**Crystals of space group P2_13: calculated Grüneisen parameter, density, elastic constant C44 and Debye temperature**

The table below lists 11 crystals of space group P2_13 together with their Grüneisen parameter, density, elastic constant C44 and Debye temperature, all of which were calculated with PET-OMAD-S in UPET 0.3.1.

```
crystal  Grüneisen parameter at 300 K  density (g/cm³)  C44 (GPa)  elastic Debye temperature (K)
SnSO                             1.10            5.925         25                         286.91
PdBiSe                           1.56            9.902         28                         209.03
PtBiSe                           1.61           12.001         32                         203.16
NiBiSe                           1.67            9.908         39                         257.57
GaPd                             2.24           10.079         48                         306.71
NiSbS                            1.57            7.016         54                         373.34
NiAsS                            1.40            6.211         57                         436.22
AlRu                             1.85            7.782         80                         438.94
IrAsSe                           1.43           10.957         87                         383.99
CoAsS                            1.42            6.612         87                         541.96
FeSi                             1.55            6.535        137                         664.76
```

A general trend links the two properties, in that a larger Grüneisen parameter usually comes with a higher density. AlRu and IrAsSe run against this tendency. AlRu has the larger Grüneisen parameter (1.85 against 1.43), while its density of 7.782 g/cm³ is lower than the 10.957 g/cm³ of IrAsSe. The same reversal appears when GaPd is compared with PtBiSe. The Grüneisen parameter of GaPd, 2.24, is larger than that of PtBiSe, 1.61, whereas the density of GaPd is lower, at 10.079 g/cm³ against 12.001 g/cm³. Averaged over the 4 crystals that contain selenium, the density comes to 10.692 g/cm³. The remaining crystals give a mean of 7.166 g/cm³.